The table below lists the distance to the site's neighbours, substitution energy and change in volume per atom of 12 point defects in crystals that contain titanium, as calculated with PET-OMAD-S in UPET.

| crystal | crystal structure | defect | mean distance to neighbours (Å) | substitution energy (eV) | change in volume (%) |
|---|---|---|---|---|---|
| ZrTiVN3 | P3m1 | C-doped, cell of 24 atoms | 2.035 | 1.280 | 0.46 |
| TiTaWC3 | I4mm | V-doped, cell of 30 atoms | 2.130 | 0.447 | -1.39 |
| ZrTi3N4 | Pm-3m | Hf-doped, cell of 32 atoms | 2.136 | -0.250 | -0.27 |
| TiN | I4/mmm | S-doped, −0.75% biaxial strain in the (001) plane, cell of 32 atoms | 2.282 | 3.219 | 1.68 |
| TiS | NiAs type | Zr-doped, cell of 36 atoms | 2.519 | 0.020 | 1.33 |
| TiCo2NiSi5 | Imm2 | W-doped, cell of 36 atoms | 2.573 | 1.312 | 0.01 |
| Ti7PtSi8 | Pm | Al-doped, cell of 32 atoms | 2.643 | 0.408 | 0.71 |
| TiSi2 | Cmcm | Nb-doped, cell of 30 atoms | 2.674 | 0.360 | 0.55 |
| TiCo2 | cubic Laves | Nb-doped, cell of 24 atoms | 2.760 | 0.449 | 0.53 |
| TiTaAl6 | P4/mmm | W-doped, +1% biaxial strain in the (001) plane, cell of 32 atoms | 2.819 | 1.036 | -0.56 |
| Ti2Ag | I4/mmm | Mg-doped, cell of 27 atoms | 2.911 | 0.284 | 0.62 |
| Ti | hcp | Hf-doped, +1.6% biaxial strain in the (0001) plane, cell of 36 atoms | 2.931 | 0.097 | 0.44 |

The table offers no clear connection between the substitution energy of a crystal and its distance to the site's neighbours. A mean distance to the site's neighbours of 2.151 Å is found for the 3 crystals that contain nitrogen, as against 2.662 Å for the rest of the table.

Hf-doped Ti stands at the upper end of the range, with a distance to the site's neighbours of 2.931 Å, and C-doped ZrTiVN3 at the lower end, with 2.035 Å. V-doped TiTaWC3 and Nb-doped TiCo2 have nearly the same substitution energy, 0.447 eV and 0.449 eV, yet clearly different values of distance to the site's neighbours, 2.130 Å and 2.760 Å.

Defect energies are reported for neutral defects, with atoms exchanged against the pure elements.